Below you will find 15 crystals of three elements, together with their mean nearest-neighbour distance and density. These numbers were calculated using VASP 6.6.1 and r2SCANh. Bear in mind that the mean atomic mass needs no calculation of this kind, since it comes straight from the formula.

```
crystal,structure,mean nearest-neighbour distance (Å),density (g/cm³),mean atomic mass (u)
LiBS2,I-42d,2.05,2.3,20.47
Al2PN,P3m1,2.02,2.8,24.74
TiZnO3,R-3,1.90,5.2,32.25
AgBS2,I-42d,2.10,4.7,45.70
HfZnO3,R-3,2.03,8.5,58.37
CaHfN2,R-3m,2.29,7.9,61.65
Ga3As2P,I-4m2,2.41,5.0,65.00
LuSiO,R-3m,2.26,7.4,73.02
Mg3BeTe4,P-43m,2.61,4.0,74.04
CaSnSe2,P4/mmm,2.99,4.9,79.18
Mg3ZnTe4,P-43m,2.72,4.2,81.09
In2AsP,P-4m2,2.58,5.2,83.88
Mg3CdTe4,P-43m,2.80,4.3,86.97
Mg3HgTe4,P-43m,2.80,4.8,97.99
NbRuBi,half-Heusler,2.71,10.9,134.32
```

- The mean nearest-neighbour distance ranges from 1.90 Å for TiZnO3 up to 2.99 Å for CaSnSe2.
- As a rule, crystals with a larger mean nearest-neighbour distance also have a higher mean atomic mass, though there are exceptions.
- Compared with NbRuBi, CaSnSe2 has the larger mean nearest-neighbour distance (2.99 Å against 2.71 Å), yet its mean atomic mass of 79.18 u is lower than the 134.32 u of NbRuBi.
- The same thing happens with LiBS2 and TiZnO3. Although LiBS2 has a larger mean nearest-neighbour distance than TiZnO3 (2.05 Å versus 1.90 Å), its mean atomic mass is lower (20.47 u versus 32.25 u).
- The mean nearest-neighbour distance of Mg3ZnTe4 is 2.72 Å, very close to the 2.71 Å of NbRuBi. Their mean atomic mass, on the other hand, is quite different, at 81.09 u and 134.32 u.